In the following table, 13 crystals that contain magnesium are compared by their volume per atom and density of states near the Fermi level, each value calculated with r2SCAN+SOC in the unnamed plane-wave code.

| crystal | volume per atom (Å³) | DOS within 0.2 eV of the Fermi level (states/eV per atom) |
|---|---|---|
| Mg2PtSn (P6_3/mmc) | 19.423 | 0.18 |
| MgZnSn (half-Heusler) | 21.584 | 0.19 |
| Mg2InN (R-3m) | 16.931 | 0.24 |
| MgGa3Pt (I4mm) | 17.638 | 0.32 |
| MgAuSn (half-Heusler) | 22.077 | 0.33 |
| MgCuSn (half-Heusler) | 19.642 | 0.34 |
| MgAgSn (half-Heusler) | 22.635 | 0.35 |
| Mg2TaPt3 (P4/mmm) | 15.678 | 0.41 |
| Na2MgHg (P6_3/mmc) | 26.027 | 0.46 |
| LaMg2Zn2 (I4/mmm) | 22.958 | 0.78 |
| Y3Mg2In (P-3m1) | 27.039 | 0.81 |
| Y3Mg2Al (P-3m1) | 26.000 | 0.87 |
| Y3Mg2Zn (P-3m1) | 25.881 | 1.03 |

At one end of the range lies Y3Mg2Zn, with a density of states near the Fermi level of 1.03 states/eV per atom. At the other lies Mg2PtSn, with 0.18 states/eV per atom. Where the volume per atom is larger, the density of states near the Fermi level is mostly higher too.

For MgZnSn and Mg2TaPt3 the tendency does not hold. With 21.584 Å³, the volume per atom of MgZnSn is larger than the 15.678 Å³ of Mg2TaPt3, yet its density of states near the Fermi level, 0.19 states/eV per atom, is lower than 0.41 states/eV per atom. MgAgSn and LaMg2Zn2 have nearly the same volume per atom, 22.635 Å³ and 22.958 Å³, but clearly different density of states near the Fermi level, 0.35 states/eV per atom and 0.78 states/eV per atom.